This table holds 6 crystals of space group P-3m1. For each one it gives the band gap, Grüneisen parameter, Young's modulus and heat capacity at 300 K, as calculated with PBEsol in VASP 6.6.1.

\begin{tabular}{lrrrr}
\hline
crystal & band gap (eV) & Grüneisen parameter at 300 K & Young's modulus (GPa) & isobaric heat capacity at 300 K (J/(K·mol of atoms)) \\
\hline
Rb2PtC2 & 1.05 & 1.264 & 46.7 & 21.2 \\
Bi2SO2 & 1.63 & 2.546 & 116.2 & 23.6 \\
Ca3Bi2 & 0.36 & 1.538 & 37.7 & 24.9 \\
In3Pd2 & 0.00 & 2.185 & 120.3 & 25.1 \\
Sc3Au2Pt & 0.00 & 2.504 & 112.8 & 25.3 \\
Y3Zn2Tl & 0.00 & 1.353 & 89.7 & 25.3 \\
\hline
\end{tabular}

In most cases, a crystal with a larger band gap has a lower heat capacity at 300 K. This is a tendency, not a law. Compare Bi2SO2 and Rb2PtC2: band gap 1.63 eV and 1.05 eV, heat capacity at 300 K 23.6 J/(K·mol of atoms) and 21.2 J/(K·mol of atoms). Here the crystal with the larger band gap has the higher heat capacity at 300 K, against the trend.